The table below lists the mean nearest-neighbour distance and band gap of 14 crystals of space group P3_221, all calculated with PBE in VASP 6.6.1.

```
crystal  mean nearest-neighbour distance (Å)  band gap (eV)
AlBiO4                                  1.82            1.2
Se                                      2.40            1.0
AlSbO4                                  1.79            2.6
AlNO4                                   1.45            5.3
S                                       2.07            2.6
InNO4                                   1.52            1.5
AlAsO4                                  1.72            3.9
TiO2                                    1.82            3.3
CdTe                                    2.89            0.0
CdSe                                    2.68            0.0
SiO2                                    1.63            5.7
AlPO4                                   1.57            5.6
GaNO4                                   1.47            3.5
Te                                      2.89            0.2
```

Along the series AlNO4 1.45 Å, AlPO4 1.57 Å, AlAsO4 1.72 Å, AlSbO4 1.79 Å, AlBiO4 1.82 Å, in which a single element moves down its group, the mean nearest-neighbour distance goes up with every step. A larger band gap mostly goes together with a smaller mean nearest-neighbour distance in this table, although some crystals depart from this. AlAsO4 is an exception: its band gap is larger than that of InNO4 (3.9 eV against 1.5 eV), yet its mean nearest-neighbour distance is larger, 1.72 Å against 1.52 Å.

Measured band gaps are usually larger than those obtained with PBE.